**Crystals of space group P-3m1: band gaps**

This table gives calculated values of band gaps for 8 crystals of space group P-3m1. The calculations were done with vdW-DF in SIESTA. Note for beginners: the structures were not relaxed with the same method. That step was done beforehand with PBE+D3(BJ). Only the mean atomic mass column was not calculated in this way: it is taken from the formula.

```
crystal,band gap (eV),mean atomic mass (u)
TaWSe4,0.0,113.45
ZnB2I8,0.4,100.20
TaMoSe4,0.0,98.80
ZrTaSe4,0.0,98.01
In2SeS,0.6,85.17
Zr2Hf3S10,0.8,69.23
Ga2SeS,1.3,62.62
Al2SeS,1.4,41.25
```

Look at Al2SeS 1.4 eV, Ga2SeS 1.3 eV, In2SeS 0.6 eV. Here one element is replaced by the next one down its group each time, and the band gap goes down with every step. There is a tendency here: the larger the band gap, the lower the mean atomic mass. It does not hold for every pair. Compared with ZrTaSe4, ZnB2I8 has the larger band gap (0.4 eV against 0.0 eV), yet its mean atomic mass of 100.20 u is higher than the 98.01 u of ZrTaSe4. Among the crystals in the table, 4 contain sulfur. Their mean band gap is 1.0 eV, whereas the mean for the others is 0.1 eV.